**Electronic permittivity, volume per atom and band gap for crystals that contain sulfur**

Using the unnamed code with PBEsol, we calculated the electronic permittivity, volume per atom and band gap of 7 crystals that contain sulfur, and the results are collected in the table.

| crystal | electronic relative permittivity | volume per atom (Å³) | band gap (eV) |
|---|---|---|---|
| Zn2AlAgSe2S2 (Fmm2) | 6.826 | 21.506 | 1.4 |
| MgCd3S4 (I-42m) | 5.614 | 24.127 | 1.6 |
| Ca2Mg4TeS5 (C2/m) | 6.021 | 20.379 | 1.6 |
| YAuS2 (R-3m) | 6.415 | 25.982 | 1.6 |
| CsInS2 (I4/mcm) | 4.883 | 29.248 | 2.1 |
| Li4SO (P4/mmm) | 3.651 | 11.413 | 2.6 |
| LiYS2 (I-42d) | 4.460 | 24.767 | 2.8 |

Electronic permittivity and band gap tend to move in opposite directions here: where the electronic permittivity is higher, the band gap is usually smaller. Consider LiYS2 and Li4SO. Although the electronic permittivity of LiYS2 is higher (4.460 against 3.651), its band gap is larger: 2.8 eV against 2.6 eV. Among all entries, LiYS2 shows the largest band gap (2.8 eV) and Zn2AlAgSe2S2 the smallest (1.4 eV).